**Calculated volume per atom, density and Young's modulus of crystals of space group Imm2**

All entries in the table below, the volume per atom, density and Young's modulus of 6 crystals of space group Imm2, are results of calculations with PET-OMAD-S performed in UPET.

```
crystal,volume per atom (Å³),density (g/cm³),Young's modulus (GPa)
Al3SbAs2,24.81,3.9,86.00
AlGa2In2As5,24.88,5.1,76.17
Ta2AsP,16.26,11.9,254.80
AlB4Sb5,19.70,5.7,135.53
ScTa3Re2,17.68,15.0,185.37
Al7GaAs6P2,22.23,3.6,94.90
```

The Young's modulus spans a range from 76.17 GPa for AlGa2In2As5 to 254.80 GPa for Ta2AsP. The ranking by Young's modulus is the exact reverse of the ranking by volume per atom for every crystal in the table.